Crystals that contain tantalum: volume per atom and density

The table below gives the volume per atom and density of 10 crystals that contain tantalum, calculated with PW91 in SIESTA. Unlike the other columns, the mean atomic mass is taken from the formula rather than from the calculations.

```
crystal    structure  mean atomic mass (u)  volume per atom (Å³)  density (g/cm³)
TaAlW          P-6m2                   131                 17.03             12.7
TaPF            Cmmm                    77                 16.53              7.7
TiTaAl4         Amm2                    56                 16.43              5.7
TaMo5         P4/mmm                   110                 16.23             11.3
Ba2ScTaO6      Fm-3m                    60                 14.21              7.0
Sr2TaAlO6     P4/mmm                    48                 12.41              6.4
ZrTaC2         Fd-3m                    74                 12.10             10.2
ZrTaC2        P4/mmm                    74                 12.08             10.2
HfTa2C3         Immm                    96                 11.64             13.7
TaNbN2          Imm2                    75                 10.99             11.4
```

Crystals with a higher density tend, on the whole, to have a higher mean atomic mass as well. For ZrTaC2 (Fd-3m) and TaPF the tendency is reversed. The density is 10.2 g/cm³ for ZrTaC2 (Fd-3m) and 7.7 g/cm³ for TaPF, while the mean atomic mass is 74 u and 77 u, so that the mean atomic mass of ZrTaC2 (Fd-3m) is lower despite its higher density.

Density is the mean atomic mass over the volume per atom. For TaPF the mean atomic mass is the larger, but so is the volume per atom, 16.53 Å³ against 12.10 Å³ for ZrTaC2 (Fd-3m), and the volume wins. That is why TaPF is the less dense crystal. TaMo5 and TaNbN2 have nearly the same density (11.3 g/cm³ and 11.4 g/cm³) but clearly different values of mean atomic mass (110 u and 75 u). The 3 crystals that contain carbon have a mean density of 11.4 g/cm³, the others one of 8.9 g/cm³.